For 9 crystals that contain indium, the table gives the shear modulus and Poisson's ratio as calculated with PBEsol in the unnamed plane-wave code.

```
crystal             shear modulus (GPa)  Poisson's ratio
NaIn (Fd-3m)                         13             0.28
LaInGe (P6_3/mmc)                    33             0.28
YSc3InN5 (Imm2)                     130             0.23
AlGa3In2As6 (C222)                   36             0.27
Y3Sc2InAs6 (P3m1)                    43             0.28
InCuAg2 (Pmm2)                       27             0.39
In2Ag2TeSe3 (C2)                     14             0.37
Ga2InN3 (P-3m1)                     121             0.26
InAuSn2 (P4/mmm)                      7             0.45
```

The shear modulus mostly decreases as the Poisson's ratio increases: a higher Poisson's ratio usually comes with a lower shear modulus. The tendency does not hold for InCuAg2 and NaIn. With a Poisson's ratio of 0.39, InCuAg2 exceeds NaIn (0.28) in this respect, but its shear modulus of 27 GPa is higher than that of NaIn, which is 13 GPa. InAuSn2 has the highest Poisson's ratio in the table (0.45), and YSc3InN5 has the lowest Poisson's ratio (0.23).